# Calculated density of states near the Fermi level and work function for films that contain germanium

Here are 8 films that contain germanium with their density of states near the Fermi level and work function, calculated with WC using SIESTA 5.4.2. Relaxation of the structures was done earlier, with PBEsol.

```
crystal	crystal structure	film	DOS within 0.2 eV of the Fermi level (states/eV per atom)	work function (eV)
BaGe5(110)	Imma	8.4 Å	0.33	3.9
Pd2SiGe(100)	Pmn2_1	7.0 Å	0.34	4.5
SnGeSiC(11-20)	R3m	5.6 Å	0.42	4.8
Pt2SiGe(010)	Pmc2_1	12.1 Å	0.44	4.6
GeSb2Te4(10-11)	R-3m	3.7 Å	0.49	4.9
SrPd2Ge2(100)	I4/mmm	8.7 Å	0.59	3.5
TaWGe4(100)	Cmmm	9.4 Å	0.62	4.2
Mn3Ge(111)	Cu3Au type	6.2 Å	1.32	4.5
```

The largest work function belongs to GeSb2Te4(10-11) (4.9 eV), while SrPd2Ge2(100) has the smallest (3.5 eV). I can't see any clear relation between the density of states near the Fermi level and the work function in this table. On average, the work function is 4.6 eV for the 3 crystals that contain silicon and 4.2 eV for the others.